Values of volume per atom, density and formation energy are given for 18 crystals that contain hafnium. All were obtained from PBEsol calculations performed with the unnamed code.

```
crystal              volume per atom (Å³)  density (g/cm³)  formation energy (eV/atom)
HfPt3 (P6_3/mmc)                    15.84           20.022                     -1.0973
HfPd3 (Cu3Au type)                  15.48           13.346                     -0.8855
HfTiPd6 (P4/mmm)                    14.97           11.990                     -0.7791
Zr3HfPb8 (Cm)                       24.59           11.872                     -0.0802
HfTiWC (R3m)                        14.80           11.840                     -0.2150
HfNbCN (C2)                         11.28           10.944                     -1.2220
Hf3CoNiSi3 (Cmc2_1)                 14.82           10.328                     -0.9261
HfTiN2 (C2)                         10.45           10.108                     -1.8723
HfNbPb2O6 (Pmm2)                    13.72            9.464                     -2.2839
Zr3HfN4 (C2/m)                      11.70            9.018                     -1.9244
Zr2Hf4TiIrSi8 (Pm)                  16.15            8.749                     -0.7981
HfV3N4 (P4/mmm)                      9.37            8.584                     -1.2689
Hf2NbGaO8 (I-4)                     10.62            8.441                     -2.9705
HfTiN2 (R3m)                        13.09            8.066                     -1.5215
Zr3HfSi2C2 (Pm)                     14.20            7.780                     -0.5183
Hf2TiRuO8 (C222)                    12.72            6.897                     -2.6843
HfVN2F2 (Pm)                        12.17            6.720                     -1.9926
HfSiO4 (C2/m)                       11.97            6.257                     -3.0587
```

Of the crystals listed, Zr3HfPb8 has the largest volume per atom (24.59 Å³) and HfV3N4 the smallest (9.37 Å³). The volume per atom and the formation energy tend to increase together across the table. HfNbPb2O6 departs from this tendency: its volume per atom is larger than that of HfNbCN (13.72 Å³ against 11.28 Å³), yet its formation energy is lower (-2.2839 eV/atom against -1.2220 eV/atom).